## Films with (010) faces: mean nearest-neighbour distance and surface energy

The table lists the mean nearest-neighbour distance and surface energy of 8 films with (010) faces, as calculated with PET-OMAD-S in UPET.

| crystal | crystal structure | film | mean nearest-neighbour distance (Å) | surface energy (J/m²) |
|---|---|---|---|---|
| Zr3Ti2C5(010) | C2/m | 6.9 Å | 2.20 | 1.8 |
| CaMgC4(010) | Cm | 5.5 Å | 1.59 | 0.6 |
| OsSbSe(010) | P2_1/c | 9.5 Å | 2.47 | 1.1 |
| Zr2SiGe(010) | P2_1/m | 7.7 Å | 2.59 | 1.8 |
| TiGe2(010) | Fddd | 8.7 Å | 2.58 | 1.6 |
| Ta2VC3(010) | Immm | 8.7 Å | 2.09 | 1.5 |
| Ti2TaMo3(010) | Cmmm | 6.9 Å | 2.66 | 2.4 |
| RuWO4(010) | Cmmm | 13.7 Å | 1.95 | 1.2 |

In general, the mean nearest-neighbour distance is larger where the surface energy is higher. An exception is found for Ta2VC3(010) and OsSbSe(010): the surface energy of Ta2VC3(010) is higher (1.5 J/m² against 1.1 J/m²), yet its mean nearest-neighbour distance is smaller (2.09 Å against 2.47 Å).